Substitution energy and distance to the site's neighbours of indium-doped crystals

I calculated the substitution energy and distance to the site's neighbours of 9 indium-doped crystals with PBE. The program used was VASP. The results are collected in the table.

```
crystal     crystal structure                      defect  substitution energy (eV)  mean distance to neighbours (Å)
Ba3Zr2HfO9              P-3m1  In-doped, cell of 30 atoms                     5.237                            2.974
HgTe                   P3_221  In-doped, cell of 24 atoms                     0.097                            2.883
WSi2                   P6_222  In-doped, cell of 27 atoms                     2.039                            2.731
Si7Ge3                     C2  In-doped, cell of 30 atoms                     1.288                            2.562
Cu2ZnSnS4                 I-4  In-doped, cell of 32 atoms                    -0.291                            2.495
Mg2ZnO3                  Immm  In-doped, cell of 30 atoms                     2.135                            2.240
SiC                      Imm2  In-doped, cell of 30 atoms                     2.236                            2.238
CuO                  P4_2/mmc  In-doped, cell of 32 atoms                    -0.809                            2.142
Si3Ge3N8                  P-6  In-doped, cell of 28 atoms                     2.941                            2.049
```

There is no obvious pattern linking the substitution energy to the distance to the site's neighbours in these data.